## Crystals that contain lutetium and their calculated Poisson's ratio and Debye temperature

The following table summarises the Poisson's ratio and Debye temperature of 9 crystals that contain lutetium, each calculated with PBE as implemented in CP2K.

```
crystal	Poisson's ratio	elastic Debye temperature (K)
LaLuO3 (P6_3/mmc)	0.30	372
LuGa2InO6 (P-3m1)	0.31	465
LuTaO4 (I4_1/amd)	0.38	290
LuNiBi (half-Heusler)	0.25	246
LuYCu2 (Heusler)	0.29	261
LuYO3 (P3m1)	0.37	328
Lu2Zr2O7 (Fd-3m)	0.28	485
LuS (rock salt)	0.31	280
LuNiSb (half-Heusler)	0.24	303
```

The Poisson's ratio does not follow the Debye temperature in any obvious way here. For the 5 crystals that contain oxygen, the mean Poisson's ratio comes to 0.33. The other crystals give a mean of 0.27. The Poisson's ratio is highest for LuTaO4 (0.38) and lowest for LuNiSb (0.24).